Below you'll find gap between filled and empty levels, maximum shift of a host atom and defect formation energy of 8 oxygen interstitials, as calculated with PBEsol in Quantum ESPRESSO 7.5.

| crystal | crystal structure | defect | gap between filled and empty levels (eV) | max. shift of a host atom (Å) | defect formation energy (eV) |
|---|---|---|---|---|---|
| SiO2 | rutile | O interstitial, cell of 49 atoms | 5.3 | 0.6 | 5.412 |
| ZnAl2O4 | spinel | O interstitial, cell of 29 atoms | 3.2 | 0.7 | 2.850 |
| ScGa2InO6 | R3 | O interstitial, cell of 41 atoms | 2.5 | 0.6 | 1.854 |
| Ga2InN3 | P-3m1 | O interstitial, cell of 25 atoms | 0.7 | 0.7 | 1.046 |
| CaCl2 | fluorite | O interstitial, cell of 25 atoms | 4.1 | 0.7 | 0.657 |
| La2SO2 | P-3m1 | O interstitial, cell of 31 atoms | 2.5 | 0.4 | -0.590 |
| K2PtC2 | P-3m1 | O interstitial, cell of 31 atoms | 0.5 | 0.7 | -0.760 |
| Si | diamond | O interstitial, cell of 33 atoms | 0.4 | 0.4 | -2.559 |

The highest defect formation energy in the table belongs to the O interstitial in SiO2 at 5.412 eV, and the lowest to the O interstitial in Si at -2.559 eV. There is a tendency for defect formation energy and gap between filled and empty levels to rise together: where the defect formation energy is higher, the gap between filled and empty levels is usually larger too. Compare the O interstitial in ScGa2InO6 with the O interstitial in CaCl2: the O interstitial in ScGa2InO6 has the higher defect formation energy, 1.854 eV against 0.657 eV, while its gap between filled and empty levels of 2.5 eV is smaller than the 4.1 eV of the O interstitial in CaCl2. The 4 crystals that contain oxygen have a mean defect formation energy of 2.381 eV, the others one of -0.404 eV.

Each defect is neutral, and the energies assume atoms are exchanged with the pure elements.